For 16 point defects in crystals that contain phosphorus, the distance to the site's neighbours, change in volume per atom and density of states near the Fermi level were calculated with r2SCAN, using VASP. The values are given in the table below.

| crystal | crystal structure | defect | mean distance to neighbours (Å) | change in volume (%) | DOS within 0.4 eV of the Fermi level (states/eV per atom) |
|---|---|---|---|---|---|
| AlInSbP | P3m1 | Cd-doped, cell of 36 atoms | 2.678 | −0.9 | 0.1 |
| InBP2 | R3m | S-doped, cell of 28 atoms | 1.919 | −1.1 | 0.2 |
| Al3Ga3As2PN3 | P31m | Si-doped, cell of 36 atoms | 1.779 | 5.9 | 0.1 |
| WMoSb2P2 | Cm | 25% Te | 2.728 | 0.7 | 0.3 |
| Nb4AsP3 | C2 | 16.7% O | 2.496 | −2.8 | 0.3 |
| Al2InPN2 | P3m1 | 25% C | 2.086 | 1.2 | 0.2 |
| ZrRuP | Pnma | 12.5% As | 2.668 | 1.0 | 0.5 |
| B3PN2 | P3m1 | Si-doped, cell of 24 atoms | 1.899 | −0.3 | 0.1 |
| TaNbMo2P4 | Amm2 | W-doped, cell of 24 atoms | 2.476 | 0.0 | 0.4 |
| Ga2In2Sb3P | R3m | 12.5% Pb | 2.871 | 2.2 | 0.1 |
| BaPtP | P2_13 | Rb-doped, cell of 24 atoms | 3.684 | 0.0 | 0.4 |
| TaWMo2P4 | Pmm2 | 12.5% B | 2.419 | −2.6 | 0.4 |
| YP | rock salt | 12.5% Zr | 2.739 | −3.2 | 0.1 |
| TaNb3As2P2 | Pmm2 | 12.5% S | 2.558 | −0.1 | 0.3 |
| MoP | WC type | K-doped, cell of 36 atoms | 2.643 | 3.1 | 0.4 |
| ZrOsP | P-62m | 16.7% Ta | 2.959 | −1.3 | 0.4 |

The smallest change in volume per atom is obtained for YP with 12.5% Zr, with −3.2 %, and the largest for Si-doped Al3Ga3As2PN3, with 5.9 %. No consistent connection is found between the distance to the site's neighbours and the change in volume per atom of the crystals listed. The mean change in volume per atom is 2.3 % among the 3 crystals that contain nitrogen and −0.4 % among those that do not.